# Table of formation energy and band gap for crystals of space group P1

What follows is a table of formation energy and band gap for 9 crystals of space group P1, computed with PBEsol in VASP. Only the mean atomic mass is not a calculated value here. It is taken from the formula of each crystal.

| crystal | formation energy (eV/atom) | mean atomic mass (u) | band gap (eV) |
|---|---|---|---|
| Ga4TeSe2S3 | -0.5417 | 66 | 0.939 |
| Si10Ge5Pb | 0.0869 | 53 | 0.214 |
| PdPt3Te2Se2S4 | -0.2882 | 103 | 0.862 |
| AlInSO2 | -1.7692 | 41 | 1.250 |
| In8SbAs4PN2 | 0.0229 | 87 | 0.000 |
| GaAlAs2 | -0.3634 | 62 | 0.911 |
| Ga5SbAs2N2 | -0.1910 | 65 | 0.000 |
| Co3Cu2Ag2Rh | 0.2691 | 78 | 0.000 |
| FeGe2Te2Se | 0.0376 | 89 | 0.000 |

On the whole, the band gap goes down as the formation energy goes up: where the formation energy is higher, the band gap is mostly smaller. Compare Si10Ge5Pb with Ga5SbAs2N2: the formation energy is 0.0869 eV/atom for Si10Ge5Pb and -0.1910 eV/atom for Ga5SbAs2N2, so Si10Ge5Pb has the higher formation energy. Even so, its band gap of 0.214 eV is larger than the 0.000 eV of Ga5SbAs2N2. Among the 3 crystals that contain sulfur, the band gap averages 1.017 eV, while the other crystals average 0.188 eV.

With PBEsol, calculated band gaps are usually smaller than measured ones.